**Computed maximum shift of a host atom and defect formation energy for point defects in crystals that contain vanadium**

This table collects calculated maximum shift of a host atom and defect formation energy for 11 point defects in crystals that contain vanadium, obtained with PET-MAD-S 1.6 in UPET.

| crystal | crystal structure | defect | max. shift of a host atom (Å) | defect formation energy (eV) |
|---|---|---|---|---|
| VSiC2 | P3m1 | Si vacancy (site 1 of 2), cell of 31 atoms | 0.24 | 6.325 |
| V2RuMo | Heusler | Ru vacancy, cell of 31 atoms | 0.03 | 3.728 |
| V4W3 | I4/mmm | W vacancy (14-fold site), cell of 34 atoms | 0.06 | 3.491 |
| NbVC2 | R-3m | N interstitial, cell of 29 atoms | 1.52 | 2.789 |
| NbVC | P3m1 | C vacancy, cell of 26 atoms | 0.15 | 2.488 |
| TiVSi2 | Pmmm | Ti vacancy, cell of 31 atoms | 0.11 | 2.170 |
| ZrVP | Pnma | V vacancy, cell of 23 atoms | 0.07 | 1.954 |
| Hf2V2SiGe | P4mm | Ge-on-Si antisite, cell of 24 atoms | 0.03 | 0.320 |
| V5Mo | P-3m1 | V-on-Mo antisite, cell of 36 atoms | 0.04 | −0.003 |
| VInC2 | R3m | F interstitial, cell of 29 atoms | 0.29 | −1.062 |
| V15Ru | Pm-3m | C interstitial, cell of 33 atoms | 0.43 | −1.198 |

The table shows no clear relation between the maximum shift of a host atom and the defect formation energy. The Si vacancy in VSiC2 has the highest defect formation energy in the set, 6.325 eV, while the C interstitial in V15Ru has the lowest defect formation energy, −1.198 eV.

Only neutral defects are included. Atoms added or removed are exchanged with the pure elements.